Using SevenNet 0.13.0 at the SevenNet-0 level, we have calculated the Young's modulus, lattice parameter c and elastic constant C11 of 8 crystals of the CdI2 type, and the table below sets them side by side.

```
crystal  Young's modulus (GPa)  c (Å)  C11 (GPa)
CoAg2                     76.6   6.98     195.22
Al2Co                     83.9   5.90     213.27
Ag2F                      52.3   5.80     103.01
Co2Ni                    182.9   6.10     295.34
Co2Rh                    185.2   6.12     353.21
NbMo2                    123.7   2.84     299.30
Nb2C                     165.0   4.97     322.23
Li2F                      29.4   5.23      55.09
```

Of the crystals in the table, Co2Rh has the highest Young's modulus, 185.2 GPa, and Li2F the lowest, 29.4 GPa. The table suggests that the Young's modulus generally follows the elastic constant C11: crystals whose elastic constant C11 is higher mostly have a Young's modulus that is higher too. The tendency does not hold for NbMo2 and Co2Ni. With a higher elastic constant C11 (299.30 GPa against 295.34 GPa), NbMo2 still has a lower Young's modulus (123.7 GPa against 182.9 GPa).